The table lists effective electron mass, band gap and lattice parameter c for 6 crystals of space group P2_1/m that contain nitrogen. All values were calculated with r2SCAN in the unnamed code.

| crystal | electron mass (mₑ) | band gap (eV) | c (Å) |
|---|---|---|---|
| Th2BrN2Cl | 0.7 | 2.91 | 8.193 |
| SiGeSnN4 | 0.3 | 2.25 | 8.196 |
| Ge2SnN4 | 0.2 | 1.62 | 8.339 |
| YGa2N3 | 0.3 | 1.56 | 8.616 |
| SiSn2N4 | 0.2 | 1.53 | 8.446 |
| GeSn2N4 | 0.1 | 0.98 | 8.608 |

The lattice parameter c and the band gap tend to move in opposite directions. One exception involves YGa2N3 and SiSn2N4. Of the two, YGa2N3 has the larger lattice parameter c, 8.616 Å to 8.446 Å. Its band gap, at 1.56 eV, is larger than the 1.53 eV of SiSn2N4. The lattice parameter c ranges from 8.193 Å for Th2BrN2Cl to 8.616 Å for YGa2N3.